Calculated mean nearest-neighbour distance, electron affinity and surface energy for films that contain magnesium

The numbers below are calculated, not measured: mean nearest-neighbour distance, electron affinity and surface energy for 17 films that contain magnesium, obtained with r2SCAN in the unnamed code.

```
crystal,crystal structure,film,mean nearest-neighbour distance (Å),electron affinity (eV),surface energy (J/m²)
Ba2MgAs2(100),Cmc2_1,4.5 Å,2.7976,1.2,0.60
Mg2CdHgTe4(11-20),P3m1,11.4 Å,2.7727,3.8,0.26
MgCdTe2(11-20),P3m1,11.4 Å,2.7705,3.4,0.30
MgZn2Hg2Te5(100),I-4m2,6.7 Å,2.6922,4.0,0.27
Mg2Cd3Te3Se2(010),Cm,4.5 Å,2.6040,3.2,0.30
MgZnSe2(11-20),P3m1,8.3 Å,2.4371,3.3,0.42
Mg2ZnCd2S5(100),Imm2,4.0 Å,2.3519,3.3,0.47
Mg2C(110),antifluorite,7.7 Å,2.2687,3.5,1.47
Mg4ZnO5(010),Immm,4.2 Å,2.0992,1.9,1.04
Mg4VO5(001),I4/m,6.4 Å,2.0889,1.5,1.14
Mg4Zn3O7(100),C2/m,9.5 Å,2.0292,2.3,1.43
MgFeF4(100),Cmmm,13.3 Å,1.9665,4.5,0.70
Mg3Zn2CdO6(10-10),P31m,14.9 Å,1.9593,3.9,1.29
MgGeO3(0001),R-3,4.6 Å,1.8896,1.2,1.16
MgTiO3(0001),R-3,18.7 Å,1.8755,1.6,2.13
MgVO3(010),Cmcm,15.2 Å,1.8181,3.8,0.88
MgSiN2(11-20),P3m1,10.8 Å,1.7627,2.6,0.93
```

The largest mean nearest-neighbour distance in the table belongs to Ba2MgAs2(100) (2.7976 Å). The smallest belongs to MgSiN2(11-20) (1.7627 Å). Looking down the columns, crystals with a higher surface energy usually show a smaller mean nearest-neighbour distance. Compare Mg2C(110) with MgVO3(010). Although Mg2C(110) has the higher surface energy, 1.47 J/m² against 0.88 J/m², its mean nearest-neighbour distance of 2.2687 Å is larger than that of MgVO3(010), 1.8181 Å.